**Table of Drude plasma energy and product of resistivity and mean free path for crystals of two elements**

This table gathers calculated Drude plasma energy and product of resistivity and mean free path for 11 crystals of two elements. The calculations were done in FLEUR MaX-R8.1 with PBE. Before these calculations, the structures were relaxed with a different method, PBEsol. Note for the mean atomic mass: it comes from the formula alone, not from the calculations.

```json
[
  {"crystal": "HfOs", "structure": "CsCl type", "Drude plasma energy (eV)": 4.528, "mean atomic mass (u)": 184, "resistivity × mean free path (×10⁻¹⁶ Ω m²)": 22.3},
  {"crystal": "AuPd", "structure": "P4/mmm", "Drude plasma energy (eV)": 6.576, "mean atomic mass (u)": 152, "resistivity × mean free path (×10⁻¹⁶ Ω m²)": 9.2},
  {"crystal": "PtRu", "structure": "P4/mmm", "Drude plasma energy (eV)": 8.908, "mean atomic mass (u)": 148, "resistivity × mean free path (×10⁻¹⁶ Ω m²)": 3.8},
  {"crystal": "YAu", "structure": "CsCl type", "Drude plasma energy (eV)": 5.380, "mean atomic mass (u)": 143, "resistivity × mean free path (×10⁻¹⁶ Ω m²)": 11.8},
  {"crystal": "CuAu", "structure": "P4/mmm", "Drude plasma energy (eV)": 8.095, "mean atomic mass (u)": 130, "resistivity × mean free path (×10⁻¹⁶ Ω m²)": 8.5},
  {"crystal": "CaTl", "structure": "CsCl type", "Drude plasma energy (eV)": 6.407, "mean atomic mass (u)": 122, "resistivity × mean free path (×10⁻¹⁶ Ω m²)": 11.7},
  {"crystal": "ScPt", "structure": "CsCl type", "Drude plasma energy (eV)": 7.310, "mean atomic mass (u)": 120, "resistivity × mean free path (×10⁻¹⁶ Ω m²)": 7.2},
  {"crystal": "NiI", "structure": "rock salt", "Drude plasma energy (eV)": 6.165, "mean atomic mass (u)": 93, "resistivity × mean free path (×10⁻¹⁶ Ω m²)": 8.1},
  {"crystal": "CuPd", "structure": "CsCl type", "Drude plasma energy (eV)": 5.975, "mean atomic mass (u)": 85, "resistivity × mean free path (×10⁻¹⁶ Ω m²)": 8.7},
  {"crystal": "CaPd", "structure": "CsCl type", "Drude plasma energy (eV)": 4.752, "mean atomic mass (u)": 73, "resistivity × mean free path (×10⁻¹⁶ Ω m²)": 16.3},
  {"crystal": "NbV", "structure": "CsCl type", "Drude plasma energy (eV)": 8.454, "mean atomic mass (u)": 72, "resistivity × mean free path (×10⁻¹⁶ Ω m²)": 3.6}
]
```

- PtRu has the highest Drude plasma energy here, 8.908 eV, while HfOs has the lowest Drude plasma energy, 4.528 eV.
- As a rule of thumb for this table, the Drude plasma energy is lower in crystals whose product of resistivity and mean free path is larger.
- The tendency does not hold everywhere. Compare AuPd and NiI: the product of resistivity and mean free path is 9.2 ×10⁻¹⁶ Ω m² for AuPd and 8.1 ×10⁻¹⁶ Ω m² for NiI, while the Drude plasma energy is 6.576 eV for AuPd and 6.165 eV for NiI, so the Drude plasma energy of AuPd is higher.
- Likewise, CaTl has a larger product of resistivity and mean free path than CuPd (11.7 ×10⁻¹⁶ Ω m² and 8.7 ×10⁻¹⁶ Ω m², respectively), while its Drude plasma energy is higher (6.407 eV against 5.975 eV).